Computed band gap, formation energy and volume per atom for crystals that contain gallium

This table holds calculated band gap, formation energy and volume per atom for 17 crystals that contain gallium, obtained with PBEsol in Quantum ESPRESSO. Unlike the other columns, the mean atomic mass was fixed by the formula alone.

| crystal | band gap (eV) | formation energy (eV/atom) | volume per atom (Å³) | mean atomic mass (u) |
|---|---|---|---|---|
| Ga3AlN4 (P-43m) | 2.295 | -0.820 | 11.2 | 36.5 |
| Al6GaBN8 (F-43m) | 3.099 | -1.227 | 10.0 | 22.2 |
| ScGaAsN (P3m1) | 0.436 | -0.896 | 17.8 | 50.9 |
| Y2GaInN4 (R3m) | 1.015 | -0.884 | 12.6 | 52.3 |
| ScGa3O6 (P-3m1) | 2.412 | -2.319 | 10.6 | 35.0 |
| Zn4Ga2O7 (P6_3/mmc) | 0.952 | -1.625 | 11.2 | 39.5 |
| Sc2GaN3 (P-6m2) | 0.850 | -1.369 | 12.4 | 33.6 |
| GaInSbAs (Pmm2) | 0.000 | -0.137 | 28.3 | 95.3 |
| Y2ScGaN4 (R3m) | 0.502 | -1.425 | 12.3 | 43.6 |
| Sc2AlGaS6 (Cm) | 0.576 | -1.350 | 19.7 | 37.9 |
| GaSn11 (Cm) | 0.000 | -0.023 | 26.0 | 114.6 |
| Y2AlGaN4 (R3m) | 0.535 | -1.137 | 11.6 | 41.3 |
| Ga5InSbAs5 (P3m1) | 0.000 | -0.239 | 24.6 | 80.0 |
| Ga5As4P (R3m) | 0.617 | -0.325 | 22.2 | 67.9 |
| Sc5GaN6 (P-6m2) | 0.927 | -1.664 | 12.8 | 31.5 |
| Al2Ga3InSb6 (P3m1) | 0.000 | -0.102 | 29.7 | 92.4 |
| AlGa4Sb3N2 (R3m) | 0.000 | 0.104 | 20.7 | 69.9 |

- A larger band gap tended to go with a smaller volume per atom.
- One exception was Sc5GaN6: its band gap was larger than that of Y2AlGaN4 (0.927 eV against 0.535 eV), yet its volume per atom was larger (12.8 Å³ against 11.6 Å³).
- Across the table, the 4 crystals that contain antimony had a mean band gap of 0.000 eV, and the others one of 1.094 eV.

Calculations of this kind do not tell whether every crystal here can be made. Some of them exist only on paper.